Calculations with HSE06+D3 in VASP gave the band gap, electron affinity and energy above the bulk of 9 single layers, which are collected in the table.

| crystal | band gap (eV) | electron affinity (eV) | energy above the bulk (J/m²) |
|---|---|---|---|
| HfSe2 | 1.3 | 4.80 | 0.22 |
| YSiTe3 | 1.7 | 4.52 | 0.18 |
| NbBr2O | 1.9 | 4.45 | 0.17 |
| Bi2Te3 | 1.3 | 4.35 | 0.23 |
| SiSbTe3 | 1.6 | 3.71 | 0.20 |
| MgPSe3 | 3.1 | 3.49 | 0.20 |
| Ga2SnI6 | 3.1 | 3.39 | 0.11 |
| Al2Si4O11 | 6.3 | 1.85 | 0.18 |
| CaCl2O4 | 4.9 | 0.86 | 0.19 |

The largest electron affinity in the table is that of HfSe2, at 4.80 eV, and the smallest is that of CaCl2O4, at 0.86 eV. A larger electron affinity mostly goes together with a smaller band gap in this table.

Against the tendency, YSiTe3 shows a larger electron affinity than Bi2Te3 (4.52 eV against 4.35 eV) together with a larger band gap (1.7 eV against 1.3 eV). A mean electron affinity of 2.39 eV is found for the 3 crystals that contain oxygen, and one of 4.04 eV for the others.